Films with (100) faces: band gap, ionisation energy and surface energy relative to the bulk and H2

Below are calculated values of the band gap, ionisation energy and surface energy relative to the bulk and H2 for 10 films with (100) faces. The method throughout was PBEsol, run in VASP.

```
crystal        crystal structure              film  band gap (eV)  ionisation energy (eV)  surface energy against bulk and H2 (J/m²)
Si3GeSn2(100)              I-4m2   4.1 Å, H-capped          1.339                    4.84                                       0.26
Ge5Sn(100)                 I-4m2   4.1 Å, H-capped          1.286                    4.74                                       0.33
Si2Ge3Sn(100)              I-4m2   4.1 Å, H-capped          1.378                    4.68                                       0.27
SiGe(100)                  I-4m2   5.9 Å, H-capped          1.315                    4.66                                       0.25
Si2Sn(100)                 I-4m2   6.1 Å, H-capped          0.904                    4.58                                       0.23
GeSn(100)                   Pmma   6.5 Å, H-capped          0.863                    4.56                                       0.35
SiGeSn(100)                 Imm2   8.2 Å, H-capped          0.874                    4.46                                       0.23
Si5Sn(100)                 I-4m2   7.9 Å, H-capped          0.753                    4.46                                       0.19
SiSn(100)                   Pmm2  14.7 Å, H-capped          0.724                    4.41                                       0.21
Si5C(100)                  I-4m2   5.3 Å, H-capped          0.193                    4.10                                      −0.22
```

- Taken across the table, the crystals with the higher surface energy relative to the bulk and H2 mostly show the higher ionisation energy too.
- GeSn(100) goes against this: its surface energy relative to the bulk and H2 is higher than that of Si3GeSn2(100) (0.35 J/m² against 0.26 J/m²), yet its ionisation energy is lower (4.56 eV against 4.84 eV).
- Surface energy relative to the bulk and H2 runs from −0.22 J/m² for Si5C(100) up to 0.35 J/m² for GeSn(100).